The table below lists the shear modulus and Poisson's ratio of 10 crystals that contain indium, which we calculate with SevenNet-0 in SevenNet 0.13.0.

\begin{tabular}{lrrr}
\hline
crystal & structure & shear modulus (GPa) & Poisson's ratio \\
\hline
Al5In3O12 & P1 & 87.1 & 0.29 \\
YScAlInN4 & Cm & 90.0 & 0.29 \\
Al2In3P5 & Imm2 & 30.1 & 0.30 \\
YAl4Ga4InN10 & Pm & 78.8 & 0.32 \\
In2CS & R3m & 28.2 & 0.33 \\
In2SiO5 & Pnma & 42.2 & 0.34 \\
In8Sb3As2P3 & Pm & 13.7 & 0.35 \\
AlInCdO4 & R3m & 34.9 & 0.39 \\
Sc9InSn2B3 & P-3m1 & 14.5 & 0.41 \\
In8Ni3Ag & P422 & 9.2 & 0.42 \\
\hline
\end{tabular}

The table places YScAlInN4 at one end of the shear modulus range, with 90.0 GPa, and In8Ni3Ag at the other, with 9.2 GPa. The table shows a tendency for Poisson's ratio to fall where shear modulus rises. Compare In2SiO5 with Al2In3P5: In2SiO5 has the higher shear modulus, 42.2 GPa against 30.1 GPa, while its Poisson's ratio of 0.34 is higher than the 0.30 of Al2In3P5. A mean shear modulus of 64.2 GPa holds for the 5 crystals that contain aluminium, against 21.6 GPa for the remaining ones.